## Table of effective hole mass and density for crystals that contain zinc

I have now computed effective hole mass and density for 15 crystals that contain zinc with PBEsol, running VASP 6.6.1, and the results are collected in the following table. Whether all of these crystals can actually be made is not shown by calculations like these, and some of them exist only on paper.

| crystal | structure | hole mass (mₑ) | density (g/cm³) |
|---|---|---|---|
| ZnIn4CdSe8 | C2 | 0.233 | 5.502 |
| Zn2CdHgS4 | Pm | 0.254 | 5.383 |
| Mg2Zn3O5 | Imm2 | 1.186 | 4.548 |
| ZnCdHg4Te6 | C2 | 0.431 | 8.236 |
| ZnCd7Te8 | P3m1 | 0.172 | 5.813 |
| ZnO | wurtzite | 0.389 | 5.698 |
| Mg4ZnHgO6 | P-3m1 | 1.181 | 6.235 |
| Nb2ZnCdS7 | C2 | 0.482 | 3.835 |
| ZnCdB4H16 | Cmm2 | 0.888 | 2.127 |
| CsKZnSe2 | P-4m2 | 1.041 | 4.205 |
| Zn4PbSe5 | R3m | 0.421 | 5.763 |
| Zn3TeS2 | Cmc2_1 | 0.424 | 4.921 |
| ZnPCN | Fdd2 | 1.290 | 2.844 |
| Mg5ZnHg2Se4S4 | Imm2 | 0.380 | 4.375 |
| Zn3WN4 | Pmn2_1 | 1.353 | 7.475 |

Among these results, ZnCdB4H16 has the lowest density (2.127 g/cm³) and ZnCdHg4Te6 the highest density (8.236 g/cm³). The values of density do not follow the effective hole mass in any obvious way.